**Crystals with the rock-salt structure: lattice parameter a, longitudinal speed of sound and Young's modulus**

Below you will find 13 crystals with the rock-salt structure, each with its lattice parameter a, longitudinal speed of sound and Young's modulus as calculated in MACE 0.3.16 with MACE-MPA-0.

```
crystal   a (Å)  longitudinal speed of sound (km/s)  Young's modulus (GPa)
PbSe     6.2293                                3.05                  56.55
PaN      4.9585                                4.94                 219.78
AlTe     5.8778                                3.70                  59.92
ZrN      4.6096                                7.67                 326.03
InTe     6.2960                                2.94                  39.46
InSe     5.9610                                3.04                  42.03
YS       5.5399                                5.70                 122.00
LaSb     6.5636                                3.87                  77.94
ThC      5.3424                                4.59                 167.88
GaN      4.2645                                7.02                 286.89
GaTe     5.9213                                3.56                  59.63
ZnS      5.0925                                5.46                 117.35
LaP      6.0574                                5.09                 115.26
```

The longitudinal speed of sound ranges from 2.94 km/s for InTe up to 7.67 km/s for ZrN. The longitudinal speed of sound and the Young's modulus mostly move together in this table, with a higher longitudinal speed of sound usually meaning a higher Young's modulus. Compare YS with PaN: the longitudinal speed of sound is 5.70 km/s for YS and 4.94 km/s for PaN, so YS has the higher longitudinal speed of sound. Even so, its Young's modulus of 122.00 GPa is lower than the 219.78 GPa of PaN. Likewise, ZnS has a higher longitudinal speed of sound than ThC (5.46 km/s and 4.59 km/s), but the Young's modulus of ZnS is lower than that of ThC, with 117.35 GPa against 167.88 GPa. Look at AlTe 3.70 km/s, GaTe 3.56 km/s, InTe 2.94 km/s, where just one element goes down the periodic table within its group. The longitudinal speed of sound decreases throughout. Averaged over the 3 crystals that contain nitrogen, the longitudinal speed of sound is 6.54 km/s. For the remaining crystals the mean is 4.10 km/s.